### Crystals that contain mercury: minimum optical phonon frequency and maximum zone-centre phonon frequency without LO shift

I calculated the minimum optical phonon frequency and maximum zone-centre phonon frequency without LO shift of 18 crystals that contain mercury with PET-OMat-S in UPET, and the table below lists the results.

| crystal | min. optical phonon at Γ (cm⁻¹) | max. phonon at Γ, no LO shift (cm⁻¹) |
|---|---|---|
| ZnAg2HgAs2S6 (P1) | 29.65 | 358.8 |
| MgCdHg3Te5 (Imm2) | 21.62 | 249.8 |
| MgZnHgTe3 (Imm2) | 28.36 | 259.2 |
| CaHgGeSe3 (P-6) | 31.17 | 299.1 |
| Zn2Hg2TeSe3 (Fmm2) | 26.00 | 188.9 |
| NaGdInHg (P4/nmm) | 25.72 | 170.6 |
| ScHgC2 (P4/nmm) | -71.34 | 1608.0 |
| Ca2MgHgI2N2 (Cmm2) | 47.56 | 529.0 |
| CdHg5S6 (C2) | 29.20 | 339.1 |
| Zn2HgSe3 (P1) | 25.87 | 238.3 |
| MgHgSe2 (P3m1) | 36.61 | 256.8 |
| Hg2Pb2Se3S (Pm) | 25.80 | 198.8 |
| ZnCdHgTe3 (Imm2) | 26.31 | 164.1 |
| MgHg2Te3 (Imm2) | 23.53 | 234.5 |
| Hg3TeSe2 (P3m1) | 18.71 | 157.5 |
| Y3Hf3CoHg2 (Amm2) | 37.79 | 210.4 |
| MgZnHgTe3 (P3m1) | 25.45 | 248.2 |
| CuAg2HgAs2S6 (P1) | 25.00 | 339.6 |

The minimum optical phonon frequency ranges from -71.34 cm⁻¹ for ScHgC2 to 47.56 cm⁻¹ for Ca2MgHgI2N2. As far as I can tell, the maximum zone-centre phonon frequency without LO shift and the minimum optical phonon frequency vary independently in this table.

I list imaginary phonon frequencies as negative numbers in the table. Where one appears, the structure is not stable in the form given here.